## Volume per atom and formation energy for a set of crystals of space group Fd-3m

For 15 crystals of space group Fd-3m, the volume per atom and formation energy were calculated with PET-OMAD-S. The calculations were run in UPET 0.3.1, and the results are collected in the table below. Mean atomic masses are taken from the formula of each crystal.

```
crystal  volume per atom (Å³)  formation energy (eV/atom)  mean atomic mass (u)
Ge3Sb4                  28.09                      0.3164                100.70
Ge3As4                  22.10                      0.2049                 73.94
Ge3P4                   18.99                      0.1976                 48.83
AlIn                    21.28                      0.1710                 70.90
MgAl                    18.93                      0.0453                 25.64
Ge3N4                    9.94                     -0.1514                 39.13
LiZn                    13.87                     -0.2042                 36.16
Ti2B                    14.10                     -0.2478                 35.51
HfWC2                   11.09                     -0.5073                 96.59
Pb2SeS                  27.05                     -0.5375                131.36
Tl2BrCl                 33.36                     -0.9193                131.03
Nb2CN                   10.83                     -0.9698                 52.96
ScGaN2                  10.29                     -1.1084                 35.67
Si3N4                    8.30                     -1.1797                 20.04
Zr2CN                   12.25                     -1.5178                 52.12
```

In general, the volume per atom rises with the mean atomic mass, though not in every case. The tendency does not hold for HfWC2 and Ge3P4: HfWC2 has the higher mean atomic mass, 96.59 u against 48.83 u, but a smaller volume per atom, 11.09 Å³ against 18.99 Å³. Averaged over the 5 crystals that contain nitrogen, the volume per atom is 10.32 Å³. The remaining crystals average 20.89 Å³. The volume per atom ranges from 8.30 Å³ for Si3N4 to 33.36 Å³ for Tl2BrCl.